The table below lists the minimum direct gap and ionisation energy of 16 single layers, all calculated with rSCAN in GPAW 26.7.0. All calculations start from structures that were relaxed with PBE+D3(BJ) in a previous step.

```
crystal    minimum direct gap (eV)  ionisation energy (eV)
BeCl2                          6.9                   8.038
MgI2                           4.7                   6.713
CdCl2                          4.6                   8.438
YIO                            4.5                   6.601
LiCuBr2                        2.8                   5.707
PtO2                           2.5                   7.453
PtS2                           2.1                   6.730
InSe                           2.1                   6.342
Cu2WSe2S2                      1.9                   5.671
WSe2                           1.8                   5.322
MoSe2                          1.6                   5.555
HfSe2                          1.6                   6.721
Bi2Se3                         1.5                   6.220
MoTeSe                         1.5                   5.183
PtSnSe4                        1.5                   5.810
Sb2Te2Se                       1.1                   5.073
```

If you plot the minimum direct gap against the ionisation energy, most points follow a rising trend, so a higher ionisation energy usually means a larger minimum direct gap. Not every pair follows the trend. Compare HfSe2 and LiCuBr2: the ionisation energy is 6.721 eV for HfSe2 and 5.707 eV for LiCuBr2, while the minimum direct gap is 1.6 eV and 2.8 eV, so here the minimum direct gap is smaller for the crystal whose ionisation energy is higher.

Compare also Bi2Se3 with WSe2. Although Bi2Se3 has the higher ionisation energy, 6.220 eV as opposed to 5.322 eV, the minimum direct gap of Bi2Se3 is smaller: 1.5 eV against 1.8 eV for WSe2. As for the ionisation energy, the two ends of the range are marked by CdCl2 with 8.438 eV and by Sb2Te2Se with 5.073 eV.